### Crystals that contain beryllium compared by shear modulus and effective electron mass

Below are shear modulus and effective electron mass of 20 crystals that contain beryllium. None of the values is measured. They were computed in VASP with r2SCAN. The mean atomic mass column needs no calculation. The formula alone fixes it.

| crystal | structure | shear modulus (GPa) | electron mass (mₑ) | mean atomic mass (u) |
|---|---|---|---|---|
| BeGeAs2 | I-42d | 58 | 0.319 | 58 |
| Be2SiSnSbAs3 | P1 | 48 | 0.285 | 64 |
| BeWO4 | F-43m | 30 | 2.927 | 43 |
| BeSe | wurtzite | 56 | 0.391 | 44 |
| Be2SiGeAs4 | I-4 | 61 | 0.305 | 52 |
| BeMoO4 | F-43m | 29 | 3.824 | 28 |
| Be2SiGeP4 | I-4 | 74 | 0.329 | 30 |
| Be2Cd3Se4S | I-4m2 | 23 | 0.157 | 70 |
| Be2SiSnSb2As2 | P1 | 45 | 0.276 | 70 |
| BeTe | wurtzite | 42 | 0.353 | 68 |
| Be2SiGeAs3P | P1 | 64 | 0.309 | 47 |
| Be2SiGeAs2P2 | P1 | 67 | 0.311 | 41 |
| Be2SiSnSb3As | P1 | 41 | 0.260 | 76 |
| Be2SiSnAs4 | I-4 | 53 | 0.297 | 58 |
| Be2SiGeAsP3 | P1 | 70 | 0.319 | 36 |
| MgBe3Te4 | P-43m | 29 | 0.416 | 70 |
| BeS | zinc blende | 69 | 0.363 | 21 |
| BeS | wurtzite | 68 | 0.413 | 21 |
| MgBeCd2Te4 | P3m1 | 15 | 0.149 | 96 |
| Be2C | antifluorite | 239 | 0.293 | 10 |

The trend is negative. A higher shear modulus usually comes with a lower mean atomic mass. BeGeAs2 goes against this trend. Its shear modulus is higher than that of BeMoO4, 58 GPa against 29 GPa. Yet its mean atomic mass is higher, 58 u against 28 u. Take BeS (wurtzite) 68 GPa, BeSe 56 GPa, BeTe 42 GPa. Only one element differs, each a row further down the same group. The shear modulus drops at every step.